**Crystals that contain copper compared by minimum direct gaps**

We calculated the minimum direct gaps of 7 crystals that contain copper with HISS, using the unnamed plane-wave code, and list them in the table. Before these calculations, the structures were relaxed with HSE06, which is not the method used for the values themselves. The mean atomic mass in the table is not a result of the calculations but follows directly from the formula.

```
crystal            mean atomic mass (u)  minimum direct gap (eV)
CuAgHgSiTe4 (I-4)                113.81                     1.01
CdCuAgSiTe4 (I-4)                102.79                     1.50
ZnCuAgSiTe4 (I-4)                 96.91                     1.32
Cu2HgGeS4 (I-42m)                 66.07                     1.65
CuBSe2 (I-42d)                    58.07                     2.77
Cu2SiS3 (Cmc2_1)                  41.89                     3.26
CuScO2 (R-3m)                     35.12                     4.37
```

At 4.37 eV, the minimum direct gap of CuScO2 is the largest in the table. At the other end stands CuAgHgSiTe4, whose minimum direct gap of 1.01 eV is the smallest. The minimum direct gap and the mean atomic mass largely run against each other: a larger minimum direct gap usually comes with a lower mean atomic mass. One exception is CdCuAgSiTe4, which has a larger minimum direct gap than ZnCuAgSiTe4 (1.50 eV against 1.32 eV) but a higher mean atomic mass (102.79 u against 96.91 u). The mean minimum direct gap is 1.28 eV for the 3 crystals that contain tellurium and 3.01 eV for those that do not.